**Table of band gap, electron affinity and ionisation energy for films that contain cadmium**

For 8 films that contain cadmium, the band gap, electron affinity and ionisation energy were calculated with PBE in GPAW and are given in the table.

| crystal | crystal structure | film | band gap (eV) | electron affinity (eV) | ionisation energy (eV) |
|---|---|---|---|---|---|
| CdPbTeS(11-20) | R3m | 4.3 Å | 2.16 | 3.13 | 5.284 |
| CdHgTeSe(11-20) | R3m | 4.6 Å | 1.57 | 3.83 | 5.401 |
| ZnCd2Te3(11-20) | P3m1 | 6.9 Å | 1.53 | 3.77 | 5.300 |
| Cd3TeSe2(11-20) | P3m1 | 9.0 Å | 1.29 | 4.27 | 5.559 |
| Cd3TeSeS(100) | Imm2 | 6.6 Å | 1.21 | 4.17 | 5.380 |
| CdHg2S3(11-20) | P3m1 | 8.5 Å | 1.02 | 4.74 | 5.756 |
| BaCd2Sb2(10-11) | P-3m1 | 3.7 Å | 0.68 | 3.25 | 3.934 |
| CdAs(001) | Pbca | 8.2 Å | 0.67 | 3.88 | 4.545 |

The highest ionisation energy in the table belongs to CdHg2S3(11-20), at 5.756 eV, and the lowest to BaCd2Sb2(10-11), at 3.934 eV. As a tendency, the ionisation energy increases with the electron affinity. Compared with ZnCd2Te3(11-20), CdAs(001) goes against the tendency. Its electron affinity is larger (3.88 eV against 3.77 eV), but its ionisation energy is lower (4.545 eV against 5.300 eV). The mean ionisation energy is 5.385 eV for the 5 crystals that contain tellurium and 4.745 eV for the others.